## Crystals that contain lithium and their computed Debye temperature, effective hole mass and heat capacity at 300 K

The table below covers 11 crystals that contain lithium. For each one it gives the Debye temperature, effective hole mass and heat capacity at 300 K as I computed them with PBEsol in VASP 6.6.1.

| crystal | structure | elastic Debye temperature (K) | hole mass (mₑ) | isobaric heat capacity at 300 K (J/(K·mol of atoms)) |
|---|---|---|---|---|
| Li4Zn3CdAs4 | P-43m | 360 | 0.103 | 23.28 |
| LiZnSb | half-Heusler | 285 | 0.109 | 23.65 |
| LiZnAs | half-Heusler | 387 | 0.116 | 23.10 |
| Li2CuSb | F-43m | 355 | 0.137 | 23.25 |
| Li4Mg3ZnAs4 | P-43m | 414 | 0.229 | 22.79 |
| Li9BiSb2 | Immm | 321 | 0.252 | 23.04 |
| Li8Te3S | Pm-3m | 314 | 0.486 | 22.73 |
| Li8TeS3 | Pm-3m | 448 | 0.603 | 21.96 |
| Na2LiY3S6 | C2/m | 368 | 0.669 | 23.91 |
| LiBr | rock salt | 279 | 1.013 | 25.31 |
| Li2O | antifluorite | 971 | 1.336 | 17.80 |

For these entries the heat capacity at 300 K and the effective hole mass look unrelated, at least without a clear trend one way or the other. The mean effective hole mass is 0.139 mₑ among the 4 crystals that contain zinc, against 0.642 mₑ among those that don't. I get the largest effective hole mass for Li2O, 1.336 mₑ, and the smallest effective hole mass for Li4Zn3CdAs4, 0.103 mₑ. With a heat capacity at 300 K of 23.65 J/(K·mol of atoms) for LiZnSb and 23.91 J/(K·mol of atoms) for Na2LiY3S6, the two are close, yet the effective hole mass comes out at 0.109 mₑ and 0.669 mₑ.